**Calculated density of states near the Fermi level and outward shift of the neighbours for point defects in crystals that contain silicon**

For 10 point defects in crystals that contain silicon, we calculated the density of states near the Fermi level and outward shift of the neighbours with r2SCAN, using VASP 6.6.1, and collect the results here.

```json
[
  {"crystal": "Si7GeSn2", "crystal structure": "R3m", "defect": "Ge-on-Sn antisite (next to 1 Ge and 3 Si), cell of 30 atoms", "DOS within 0.4 eV of the Fermi level (states/eV per atom)": 0.056, "mean outward shift of neighbours (Å)": -0.1},
  {"crystal": "Si4GeC3", "crystal structure": "Pm", "defect": "Si-on-Ge antisite, cell of 32 atoms", "DOS within 0.4 eV of the Fermi level (states/eV per atom)": 0.087, "mean outward shift of neighbours (Å)": 0.0},
  {"crystal": "Si7Ge3Sn2", "crystal structure": "P3m1", "defect": "Ge-on-Si antisite (site 7 of 7), cell of 36 atoms", "DOS within 0.4 eV of the Fermi level (states/eV per atom)": 0.088, "mean outward shift of neighbours (Å)": 0.0},
  {"crystal": "TaWMoSi6", "crystal structure": "Cm", "defect": "Ta-on-Si antisite (next to 3 Mo, 5 Si and 2 Ta), cell of 27 atoms", "DOS within 0.4 eV of the Fermi level (states/eV per atom)": 0.206, "mean outward shift of neighbours (Å)": 0.1},
  {"crystal": "PtSi", "crystal structure": "Pnma", "defect": "Si vacancy, cell of 31 atoms", "DOS within 0.4 eV of the Fermi level (states/eV per atom)": 0.220, "mean outward shift of neighbours (Å)": 0.0},
  {"crystal": "CoNi2Si6", "crystal structure": "I4/mmm", "defect": "Si-on-Co antisite, cell of 36 atoms", "DOS within 0.4 eV of the Fermi level (states/eV per atom)": 0.245, "mean outward shift of neighbours (Å)": 0.1},
  {"crystal": "SiP2", "crystal structure": "Pa-3", "defect": "Si vacancy, cell of 23 atoms", "DOS within 0.4 eV of the Fermi level (states/eV per atom)": 0.294, "mean outward shift of neighbours (Å)": -0.1},
  {"crystal": "LaIrSi3", "crystal structure": "I4mm", "defect": "Ir-on-Si antisite (5-fold site), cell of 25 atoms", "DOS within 0.4 eV of the Fermi level (states/eV per atom)": 0.325, "mean outward shift of neighbours (Å)": 0.0},
  {"crystal": "Hf3TaSi8", "crystal structure": "C222", "defect": "Si vacancy (next to 4 Hf, 9 Si and 1 Ta), cell of 23 atoms", "DOS within 0.4 eV of the Fermi level (states/eV per atom)": 0.328, "mean outward shift of neighbours (Å)": 0.0},
  {"crystal": "NbSiC2", "crystal structure": "P6_3mc", "defect": "Si-on-Nb antisite, cell of 32 atoms", "DOS within 0.4 eV of the Fermi level (states/eV per atom)": 0.348, "mean outward shift of neighbours (Å)": -0.2}
]
```

Within this set, outward shift of the neighbours and density of states near the Fermi level appear unrelated. In this set, the density of states near the Fermi level is highest for the Si-on-Nb antisite in NbSiC2 (0.348 states/eV per atom) and lowest for the Ge-on-Sn antisite in Si7GeSn2 (0.056 states/eV per atom).